**Gap between filled and empty levels and change in volume per atom in a set of point defects in crystals that contain carbon**

We calculated the gap between filled and empty levels and change in volume per atom of 12 point defects in crystals that contain carbon with r2SCAN+D3(BJ)-ATM, using the unnamed code. The table shows the results.

| crystal | crystal structure | defect | gap between filled and empty levels (eV) | change in volume (%) |
|---|---|---|---|---|
| Si7SnC8 | F-43m | 12.5% As | 0.00 | 9.16 |
| CsCSN | Pnma | 25% Sb | 0.44 | 5.97 |
| Sc4C3 | I-43d | Ge-doped, cell of 28 atoms | 0.38 | 5.28 |
| CuBC4N4 | P-43m | As-doped, cell of 40 atoms | 2.77 | 3.53 |
| CN | Pnnm | Ga-doped, cell of 64 atoms | 0.15 | 3.40 |
| SrB2C2 | I4/mcm | Ge-doped, cell of 40 atoms | 0.00 | 3.17 |
| SiC | P6_3mc | Sb-doped, cell of 32 atoms | 0.00 | 3.00 |
| LaCO | C2/m | P-doped, cell of 24 atoms | 0.40 | 2.46 |
| Si5GeC4 | I-4 | Sn-doped, cell of 40 atoms | 1.20 | 2.29 |
| CdCN2 | R-3m | Ge-doped, cell of 64 atoms | 2.04 | 1.52 |
| GeC | P3m1 | N-doped, cell of 40 atoms | 0.00 | -0.01 |
| CsCuC2 | P4_2/mmc | N-doped, cell of 32 atoms | 0.00 | -1.07 |

Comparing the gap between filled and empty levels with the change in volume per atom across the table reveals no clear pattern. Taking the 4 crystals that contain nitrogen separately, their mean gap between filled and empty levels is 1.35 eV, compared with 0.25 eV for the remaining crystals.